This table collects calculated values of minimum direct gaps for 10 crystals of space group P3m1 that contain selenium. The calculations used G0W0@PBE as implemented in VASP 6.6.1. Before these calculations, the structures were relaxed with PBE. The mean atomic mass is not a result of the calculations. It follows directly from the formula.

| crystal | minimum direct gap (eV) | mean atomic mass (u) |
|---|---|---|
| ZnBeSe2 | 3.31 | 58 |
| Mg2Zn2SeS3 | 2.93 | 44 |
| Mg3TeSeS | 2.66 | 52 |
| Zn2SeS | 2.43 | 60 |
| MgZn2Se3 | 2.43 | 65 |
| CdPbSe2 | 2.08 | 119 |
| ZnPbTeSe | 1.98 | 120 |
| YAgSe2 | 1.65 | 89 |
| AgBiSe2 | 1.62 | 119 |
| Zn3CdSe2S2 | 1.51 | 66 |

The mean atomic mass and the minimum direct gap broadly run in opposite directions. ZnPbTeSe and Zn3CdSe2S2 form an exception. The mean atomic mass of ZnPbTeSe (120 u) is higher than that of Zn3CdSe2S2 (66 u). Even so, the minimum direct gap of ZnPbTeSe (1.98 eV) is larger than that of Zn3CdSe2S2 (1.51 eV).